For 7 crystals of two elements, the cohesive energy, bulk modulus and band gap were calculated with LDA using the unnamed code. The results are collected in the following table. Unlike the other columns, the mean atomic mass is derived from the formula alone and was not calculated.

| crystal | cohesive energy (eV/atom) | bulk modulus (GPa) | band gap (eV) | mean atomic mass (u) |
|---|---|---|---|---|
| GaSb (Immm) | 3.5 | 66 | 0.00 | 96 |
| CoSi2 (fluorite) | 6.4 | 203 | 0.00 | 38 |
| Ti3Al (P6_3/mmc) | 6.1 | 129 | 0.00 | 43 |
| HgF2 (fluorite) | 3.0 | 119 | 0.69 | 80 |
| MgTe (P6_3/mmc) | 3.4 | 53 | 0.77 | 76 |
| HgF (I4/mmm) | 2.6 | 47 | 1.31 | 110 |
| Na2Te (antifluorite) | 2.9 | 23 | 2.06 | 58 |

In general, the cohesive energy is lower where the band gap is larger, with some exceptions. One departure from the trend concerns MgTe and HgF2. With a band gap of 0.77 eV, MgTe lies above HgF2 at 0.69 eV, but its cohesive energy, 3.4 eV/atom, is higher than that of HgF2, 3.0 eV/atom. The highest cohesive energy in the table belongs to CoSi2 (6.4 eV/atom), the lowest to HgF (2.6 eV/atom).